# Mean nearest-neighbour distance, formation energy and minimum direct gap across crystals of space group P4/mmm

The table lists the mean nearest-neighbour distance, formation energy and minimum direct gap of 12 crystals of space group P4/mmm, calculated with r2SCAN in VASP 6.6.1.

```
crystal     mean nearest-neighbour distance (Å)  formation energy (eV/atom)  minimum direct gap (eV)
Cs2IBr                                     3.84                       -2.00                    4.524
GePb3Te4                                   3.13                       -0.35                    0.777
RbNaH2                                     2.78                       -0.16                    2.514
BaSrO2                                     2.70                       -2.81                    2.620
K2PtCl4                                    2.58                       -1.57                    2.130
BaHfSO2                                    2.37                       -3.05                    2.901
Sr3Zr2HfO9                                 2.23                       -3.64                    4.276
K2PdF4                                     2.20                       -2.40                    1.754
RbKNb2O6                                   2.17                       -2.77                    1.920
RbScHf2O6                                  2.12                       -3.32                    2.090
ScAl2BiO6                                  1.99                       -2.72                    2.826
RbAlF4                                     1.98                       -3.68                    8.484
```

RbNaH2 tops the table in formation energy with -0.16 eV/atom, while RbAlF4 is at the bottom with -3.68 eV/atom. On the whole, the mean nearest-neighbour distance is larger where the formation energy is higher. Compare ScAl2BiO6 and Sr3Zr2HfO9: the formation energy of ScAl2BiO6 is higher (-2.72 eV/atom against -3.64 eV/atom), but its mean nearest-neighbour distance is smaller (1.99 Å against 2.23 Å). K2PdF4 also deviates. Its formation energy of -2.40 eV/atom is higher than the -2.81 eV/atom of BaSrO2, but its mean nearest-neighbour distance of 2.20 Å is smaller than the 2.70 Å of BaSrO2. Averaged over the 6 crystals that contain oxygen, the formation energy is -3.05 eV/atom. For the others it is -1.69 eV/atom.